**Computed density, volume per atom and density of states near the Fermi level of crystals of four elements**

The density, volume per atom and density of states near the Fermi level of 10 crystals of four elements were calculated with PBEsol in Quantum ESPRESSO and are gathered in the table that follows. Mean atomic masses are listed for reference. They follow from the formulas rather than from the calculations.

| crystal | structure | density (g/cm³) | mean atomic mass (u) | volume per atom (Å³) | DOS within 0.2 eV of the Fermi level (states/eV per atom) |
|---|---|---|---|---|---|
| Mn2Cu2PbAs | P4mm | 9.03 | 86.5 | 15.9 | 0.46 |
| Zr2HfCN2 | Imm2 | 9.28 | 66.8 | 12.0 | 0.28 |
| CaNiGeH | P4/nmm | 4.88 | 43.1 | 14.7 | 0.36 |
| Fe2CoPt2Ru3 | Pmm2 | 13.90 | 108.0 | 12.9 | 1.15 |
| Si4Ge2SnC3 | I-4m2 | 4.52 | 41.2 | 15.2 | 0.14 |
| CsGaSeO | Pmm2 | 4.98 | 74.4 | 24.8 | 0.21 |
| ZrW2MoN4 | P2/m | 12.28 | 76.4 | 10.3 | 0.41 |
| Ta2Nb2WSi5 | R-3m | 8.88 | 87.2 | 16.3 | 0.63 |
| HfNb2CN2 | P3m1 | 10.16 | 67.4 | 11.0 | 0.41 |
| TiTa2Nb2N5 | P-6m2 | 10.60 | 66.6 | 10.4 | 0.31 |

- Crystals with a higher density tend to have a smaller volume per atom, though the trend is not strict.
- Among the crystals that break the pattern are Mn2Cu2PbAs and CaNiGeH, where a higher density for Mn2Cu2PbAs (9.03 g/cm³ against 4.88 g/cm³) goes with a larger volume per atom (15.9 Å³ against 14.7 Å³).
- Mn2Cu2PbAs is denser than CaNiGeH despite its larger volume per atom, and the reason is the average mass of its atoms: 86.5 u against 43.1 u.
- Fe2CoPt2Ru3 is also an exception when set beside HfNb2CN2, because its density of 13.90 g/cm³ is higher than the 10.16 g/cm³ of HfNb2CN2 while its volume per atom of 12.9 Å³ is larger than the 11.0 Å³ of HfNb2CN2.
- Since density is mean atomic mass over volume per atom, the heavier atoms of Fe2CoPt2Ru3, averaging 108.0 u compared with 67.4 u in HfNb2CN2, outweigh its larger volume per atom and make it the denser crystal.
- No crystal here exceeds Fe2CoPt2Ru3 in density, and none falls below Si4Ge2SnC3, whose value of 4.52 g/cm³ compares with 13.90 g/cm³ for Fe2CoPt2Ru3.